Here is what I got for 8 crystals that contain oxygen. The table lists their Young's modulus, bulk modulus and band gap, all calculated with LDA in SIESTA.

| crystal | Young's modulus (GPa) | bulk modulus (GPa) | band gap (eV) |
|---|---|---|---|
| BaSnO2 (P4mm) | 92.89 | 73 | 0.5 |
| InAgO (P4/mmm) | 22.33 | 98 | 0.0 |
| Cd4S3O (Pm-3m) | 108.00 | 103 | 0.0 |
| BiO2 (I4_1/amd) | 45.01 | 116 | 0.0 |
| Zn3CdO4 (Pm-3m) | 201.92 | 195 | 0.0 |
| HfO2 (rutile) | 285.23 | 245 | 3.8 |
| SnSiO4 (Cmmm) | 318.63 | 248 | 2.0 |
| SiO2 (rutile) | 520.18 | 304 | 5.7 |

Crystals with a larger band gap mostly have a higher Young's modulus as well, though not in every case. It doesn't hold for every pair. For BaSnO2 I get a band gap of 0.5 eV and a Young's modulus of 92.89 GPa, for Zn3CdO4 a band gap of 0.0 eV and a Young's modulus of 201.92 GPa, so BaSnO2 has the larger band gap but its Young's modulus is lower.